### Computed values of band gaps for crystals that contain phosphorus

The following values of band gaps were obtained from LDA calculations in GPAW 26.7.0 for 7 crystals that contain phosphorus. The crystal structures had been relaxed with PBEsol before these calculations. Unlike the other columns, the mean atomic mass is not calculated but taken from the formula.

```json
[
  {"crystal": "BaNa2MgP2O8", "structure": "P-3m1", "mean atomic mass (u)": 28.4, "band gap (eV)": 4.9},
  {"crystal": "AlGa4BP6", "structure": "Cm", "mean atomic mass (u)": 41.9, "band gap (eV)": 0.6},
  {"crystal": "Al2GaIn2P5", "structure": "C2", "mean atomic mass (u)": 50.8, "band gap (eV)": 1.6},
  {"crystal": "Ga6AsP5", "structure": "P3m1", "mean atomic mass (u)": 54.0, "band gap (eV)": 1.3},
  {"crystal": "TaNb3P4", "structure": "C2", "mean atomic mass (u)": 72.9, "band gap (eV)": 0.0},
  {"crystal": "BaPd2P2", "structure": "P4/mmm", "mean atomic mass (u)": 82.4, "band gap (eV)": 0.0},
  {"crystal": "GaTlAsP", "structure": "P3m1", "mean atomic mass (u)": 95.0, "band gap (eV)": 0.0}
]
```

On the whole, a higher mean atomic mass goes together with a smaller band gap in this table. The tendency does not hold for every pair. For Al2GaIn2P5, the mean atomic mass is higher than for AlGa4BP6 (50.8 u and 41.9 u), but the band gap is larger (1.6 eV and 0.6 eV).